# Volume per atom, density and minimum direct gap of selected crystals that contain tungsten

Calculated values of volume per atom, density and minimum direct gap are tabulated for 7 crystals that contain tungsten. The method is PBEsol and the program VASP. Unlike the other columns, the mean atomic mass comes directly from the formula.

```
crystal   structure  volume per atom (Å³)  density (g/cm³)  mean atomic mass (u)  minimum direct gap (eV)
InCuW2O8         P2                  11.6            8.069                    56                      0.7
AlAgW2O8       P2/c                  11.4            7.662                    53                      2.1
YbZrWO6        P4mm                  13.5            7.452                    60                      0.6
WSb2O6         Aea2                  13.5            7.150                    58                      1.2
Cr2WSi6        C222                  12.3            6.870                    51                      0.4
WMoO6          Cmcm                  13.9            5.593                    47                      0.3
WS3          P4/mbm                  31.7            3.665                    70                      1.3
```

At 31.7 Å³, the volume per atom of WS3 is the largest in the table. That of AlAgW2O8, 11.4 Å³, is the smallest. The volume per atom tends to fall as the density rises. The tendency does not hold for YbZrWO6 and Cr2WSi6. Although YbZrWO6 has the higher density of the two (7.452 g/cm³, 6.870 g/cm³), its volume per atom of 13.5 Å³ is larger than the 12.3 Å³ of Cr2WSi6. Why is YbZrWO6 denser than Cr2WSi6 when its atoms have more room? Its atoms are heavier on average, 60 u compared with 51 u. Calculations of this kind do not show whether all of these crystals can be made, and some exist only on paper.